The table lists the volume per atom, density of states near the Fermi level and density of 7 crystals of space group P-3m1 that contain hydrogen, calculated with PBEsol in VASP 6.6.1. The mean atomic mass came from the formula, not from the calculations.

```
crystal  mean atomic mass (u)  volume per atom (Å³)  DOS within 0.2 eV of the Fermi level (states/eV per atom)  density (g/cm³)
CaGa2H2                    36                13.742                                                      0.053              4.4
Ga2PbH2                    70                15.013                                                      0.135              7.7
SrGa2H2                    46                15.044                                                      0.048              5.1
SrAl2H2                    29                16.010                                                      0.057              3.0
BaGa2H2                    56                16.628                                                      0.052              5.6
KPrH2                      46                17.455                                                      1.917              4.3
SrIn2H2                    64                18.752                                                      0.055              5.7
```

The lowest density in the table belonged to SrAl2H2 (3.0 g/cm³), the highest to Ga2PbH2 (7.7 g/cm³). As a tendency, crystals with a higher density also showed a higher mean atomic mass. One exception was CaGa2H2: its density was higher than that of KPrH2 (4.4 g/cm³ against 4.3 g/cm³), yet its mean atomic mass was lower (36 u against 46 u).